On the band gaps of crystals that contain oxygen

The following table holds calculated band gaps for 9 crystals that contain oxygen. The calculations used AM05 and were run in VASP 6.6.1. The mean atomic mass requires no calculation of the crystal. It follows from the formula alone.

```
crystal     structure  mean atomic mass (u)  band gap (eV)
LaScTa2O8        C222                 56.15            2.4
BaTiO3           P4mm                 46.64            1.8
Li2PbO3          C2/c                 44.85            1.2
Mg2HfTiO6       Fm-3m                 37.10            1.3
ZrSnPb2O6      P4/mmm                 72.03            2.3
BaCaO2           R-3m                 52.35            0.0
LaTaO4          P-4m2                 63.98            2.0
ZrTiPb2O6      P4/mmm                 64.95            2.2
BaSrZrTiO6       P4mm                 46.00            1.9
```

No crystal here exceeds LaScTa2O8 in band gap, and none falls below BaCaO2. The band gap and the mean atomic mass mostly rise together: crystals with a larger band gap usually show a higher mean atomic mass.

LaScTa2O8 and ZrTiPb2O6 go against this tendency: LaScTa2O8 has the larger band gap of the two (2.4 eV against 2.2 eV), yet its mean atomic mass, 56.15 u, is lower than that of ZrTiPb2O6, 64.95 u. Mg2HfTiO6 and BaCaO2 form a second exception: Mg2HfTiO6 has the larger band gap (1.3 eV against 0.0 eV), yet its mean atomic mass is lower (37.10 u against 52.35 u). Averaged over the 3 crystals that contain zirconium, the band gap is 2.1 eV. Over the remaining crystals it is 1.4 eV.

Not all of the crystals considered here are known to be obtainable, since calculations of this kind cannot decide the question, and some exist only on paper.